**Calculated elastic constant C44 and formation energy for a set of crystals that contain lithium**

Quantum ESPRESSO calculations with PBEsol give the elastic constant C44 and formation energy of the 9 crystals that contain lithium listed here.

| crystal | structure | C44 (GPa) | formation energy (eV/atom) |
|---|---|---|---|
| LiTaO2 | P6_3/mmc | 65 | −2.4797 |
| LiAsF6 | R-3 | 19 | −2.3485 |
| CaLi2PbO4 | I-42m | 22 | −1.8705 |
| NaLiCl2 | P4/mmm | 16 | −1.8280 |
| LiInO2 | P4_12_12 | 24 | −1.7220 |
| RbLiO | P4/nmm | 3 | −1.4242 |
| Na3LiI4 | P-43m | 3 | −1.3375 |
| Li2CuSb | F-43m | 66 | −0.4338 |
| LiPbH3 | cubic perovskite | 35 | 0.1406 |

The elastic constant C44 appears unrelated to the formation energy within this set.